Elastic constant C33 and Young's modulus of crystals of space group P4mm that contain copper

The table below lists the elastic constant C33 and Young's modulus of 17 crystals of space group P4mm that contain copper, as calculated with EAM in LAMMPS 22 Jul 2025.

| crystal | C33 (GPa) | Young's modulus (GPa) |
|---|---|---|
| Fe2Co3Cu2Pt7 | 237.4 | 164 |
| Co3Ni4Cu | 220.8 | 194 |
| Co3Ni3Cu2 | 219.9 | 190 |
| CoNi2Cu | 216.7 | 195 |
| CoNiCuPt | 195.7 | 153 |
| Co2Ni3Cu3 | 182.4 | 173 |
| CoCu2Pt | 178.8 | 137 |
| Co2NiCu4Pt | 174.7 | 145 |
| Co2CuAg | 166.6 | 120 |
| Co2Cu4PdPt | 164.4 | 127 |
| Fe2Co3Cu3 | 162.6 | 128 |
| ZrTaCu2 | 161.0 | 109 |
| CoCuAg2 | 146.9 | 110 |
| NiCu2Ag | 143.0 | 80 |
| Cu3Ag3Au2 | 139.7 | 96 |
| CoCu2Ag3 | 131.8 | 90 |
| Ti7Al4Cu3 | 92.6 | 73 |

- Fe2Co3Cu2Pt7 is found to have the highest elastic constant C33 in the table (237.4 GPa), while Ti7Al4Cu3 has the lowest (92.6 GPa).
- For most entries, a higher Young's modulus is accompanied by a higher elastic constant C33.
- CoNi2Cu and Fe2Co3Cu2Pt7 run against this tendency. Although CoNi2Cu has the higher Young's modulus (195 GPa, compared with 164 GPa for Fe2Co3Cu2Pt7), its elastic constant C33 of 216.7 GPa is lower than the 237.4 GPa of Fe2Co3Cu2Pt7.
- A mean elastic constant C33 of 184.5 GPa is found for the 13 crystals that contain cobalt, compared with 134.1 GPa for the rest.